The table below lists 10 point defects in crystals that contain cadmium with their gap between filled and empty levels and distance to the site's neighbours, all calculated with PBEsol in Quantum ESPRESSO.

| crystal | crystal structure | defect | gap between filled and empty levels (eV) | mean distance to neighbours (Å) |
|---|---|---|---|---|
| LiCd5O3F5 | R3m | Ga-doped, cell of 28 atoms | 0.00 | 1.8905 |
| CdSeO3 | Pnma | 25% Sb | 0.15 | 1.9381 |
| Sc2CdO4 | R3m | Zn-doped, cell of 28 atoms | 3.08 | 2.0146 |
| CdCu2SnSe4 | I-42m | Ga-doped, cell of 32 atoms | 0.00 | 2.4353 |
| ZnCd3Se4 | P-43m | S-doped, cell of 32 atoms | 0.61 | 2.4916 |
| Al2CdS4 | spinel | 12.5% As | 0.00 | 2.5113 |
| CdSnSbP | R3m | Si-doped, cell of 28 atoms | 0.00 | 2.5409 |
| ZnCdSe2 | P-4m2 | Mg-doped, cell of 32 atoms | 0.79 | 2.5671 |
| Cd2TeSe | P3m1 | As-doped, cell of 36 atoms | 0.00 | 2.5775 |
| CsCdF3 | cubic perovskite | Rb-doped, cell of 40 atoms | 3.14 | 3.1209 |

The gap between filled and empty levels barely differs between Zn-doped Sc2CdO4 (3.08 eV) and Rb-doped CsCdF3 (3.14 eV), yet the distance to the site's neighbours is 2.0146 Å for the first and 3.1209 Å for the second. Comparing the gap between filled and empty levels with the distance to the site's neighbours across the table shows no clear pattern.